**Crystals that contain aluminium: calculated effective hole mass and formation energy**

The table below lists the effective hole mass and formation energy of 10 crystals that contain aluminium. All values were calculated with PBEsol in VASP.

```json
[
  {"crystal": "Al2Ga3InP6", "structure": "C2", "hole mass (mₑ)": 0.248, "formation energy (eV/atom)": -0.416},
  {"crystal": "ScAlGa3InN6", "structure": "R3", "hole mass (mₑ)": 0.546, "formation energy (eV/atom)": -0.815},
  {"crystal": "AlInSn2O6", "structure": "R3", "hole mass (mₑ)": 2.227, "formation energy (eV/atom)": -1.825},
  {"crystal": "Al3InS4", "structure": "Pm", "hole mass (mₑ)": 0.616, "formation energy (eV/atom)": -0.739},
  {"crystal": "Sc3Al2GaN6", "structure": "C2/m", "hole mass (mₑ)": 0.263, "formation energy (eV/atom)": -1.392},
  {"crystal": "AlGa2In2As2P3", "structure": "Cm", "hole mass (mₑ)": 0.155, "formation energy (eV/atom)": -0.314},
  {"crystal": "Li2AlInS4", "structure": "I-4", "hole mass (mₑ)": 0.703, "formation energy (eV/atom)": -1.116},
  {"crystal": "Zn2AlAgTe4", "structure": "I-42m", "hole mass (mₑ)": 0.215, "formation energy (eV/atom)": -0.344},
  {"crystal": "Al4SbAs2P", "structure": "Cm", "hole mass (mₑ)": 0.240, "formation energy (eV/atom)": -0.352},
  {"crystal": "Al5Ga5C6N2", "structure": "P3m1", "hole mass (mₑ)": 0.506, "formation energy (eV/atom)": -0.067}
]
```

The effective hole mass is largest for AlInSn2O6 (2.227 mₑ) and smallest for AlGa2In2As2P3 (0.155 mₑ). Looking down the table, one sees that the effective hole mass mostly runs opposite to the formation energy: crystals with a higher formation energy usually have a smaller effective hole mass. Al3InS4 is an exception to this trend: its formation energy is higher than that of Sc3Al2GaN6 (-0.739 eV/atom against -1.392 eV/atom), yet its effective hole mass is larger (0.616 mₑ against 0.263 mₑ). The tendency is broken again by Al5Ga5C6N2 and Al4SbAs2P. For Al5Ga5C6N2 we find a higher formation energy than for Al4SbAs2P, namely -0.067 eV/atom against -0.352 eV/atom, and yet an effective hole mass of 0.506 mₑ, which is larger than the 0.240 mₑ found for Al4SbAs2P.